# Volume per atom and maximum zone-centre phonon frequency without LO shift for a set of crystals that contain zirconium

I calculated the volume per atom and maximum zone-centre phonon frequency without LO shift of 17 crystals that contain zirconium with PET-OMAD-S in UPET, and the results are in the table below.

| crystal | volume per atom (Å³) | max. phonon at Γ, no LO shift (cm⁻¹) |
|---|---|---|
| ZrSiGeN4 (Cm) | 10.95 | 963.6 |
| Sc2ZrS2N2 (P-6m2) | 16.53 | 696.0 |
| Zr3HfC3N (R3m) | 12.37 | 660.2 |
| Zr3Hf3SiN7 (I4mm) | 11.22 | 654.6 |
| ZrNb2RuN4 (P-6m2) | 10.59 | 641.1 |
| ZrTa2Nb2N5 (I4/mmm) | 10.74 | 627.7 |
| Zr2Hf5C7 (I4/mmm) | 12.39 | 613.5 |
| ZrTaNbN3 (Imm2) | 10.90 | 610.7 |
| ZrHf3As3C (Amm2) | 17.62 | 492.8 |
| BaZrSi2Ge2 (Imm2) | 21.63 | 428.5 |
| ZrHf2TiSi4 (Pmm2) | 16.63 | 369.3 |
| Zr3HfSi4 (Pmmm) | 17.37 | 346.1 |
| ZrVPd2Si4 (Pmmm) | 14.16 | 344.2 |
| Lu3ZrP4 (Pm-3m) | 19.42 | 298.4 |
| ZrS2 (fluorite) | 19.61 | 257.2 |
| CaZrPd2Pb (Cmmm) | 20.61 | 218.0 |
| ZrHf (WC type) | 22.07 | 141.6 |

On the whole, the maximum zone-centre phonon frequency without LO shift tends to be lower where the volume per atom is larger. Compare Sc2ZrS2N2 and ZrTaNbN3: the volume per atom is larger for Sc2ZrS2N2 (16.53 Å³, against 10.90 Å³), but the maximum zone-centre phonon frequency without LO shift is higher (696.0 cm⁻¹, against 610.7 cm⁻¹). Although ZrSiGeN4 and ZrTa2Nb2N5 are close in volume per atom (10.95 Å³ against 10.74 Å³), their maximum zone-centre phonon frequencies without LO shift are well apart, at 963.6 cm⁻¹ and 627.7 cm⁻¹.